### Point defects in crystals that contain sulfur: gap between filled and empty levels, maximum atomic spin moment and change in volume per atom

The table below lists the gap between filled and empty levels, maximum atomic spin moment and change in volume per atom of 14 point defects in crystals that contain sulfur. All values were calculated with PBE in GPAW 26.7.0.

```
crystal     crystal structure                                                              defect  gap between filled and empty levels (eV)  max. spin moment of an atom (μB)  change in volume (%)
MnGa2S4                   I-4                                                              25% Zn                                       0.0                              3.87                -2.093
Co3Sn2S2                 R-3m                                          Bi-doped, cell of 28 atoms                                       0.0                              0.49                 1.472
In2S3                    R-3c                                          Cd-doped, cell of 30 atoms                                       0.0                              0.08                 0.207
Li2CdSnS4              Pmn2_1                                          Cl-doped, cell of 32 atoms                                       0.2                              0.19                 1.446
CsLi3S2                 P-3m1                                           P-doped, cell of 36 atoms                                       0.0                              0.27                 0.839
Ga2In2SeS3                 Pm                                          Pb-doped, cell of 32 atoms                                       0.1                              0.15                -0.549
LiYS2                    R-3m                                                            14.3% Ti                                       0.1                              0.65                -2.474
ZnS               zinc blende                                          Ga-doped, cell of 32 atoms                                       0.0                              0.21                 1.617
HfSnS4                    I-4                                          Ga-doped, cell of 30 atoms                                       0.0                              0.08                -2.126
SiGeS4                    I-4                                          Bi-doped, cell of 30 atoms                                       0.2                              0.12                 5.489
Li2S                     Immm  P-doped, +3.6% biaxial strain in the (110) plane, cell of 48 atoms                                       0.3                              0.25                -0.286
Y3BePS4                 P-43m                                          Si-doped, cell of 36 atoms                                       0.0                              0.13                 0.399
Li4SeS                   R-3m                                                            14.3% As                                       0.4                              0.24                 1.611
ZnCd2S3                  P3m1                                          Mn-doped, cell of 24 atoms                                       0.9                              4.17                 0.504
```

In these data the maximum atomic spin moment does not follow the gap between filled and empty levels in any evident way.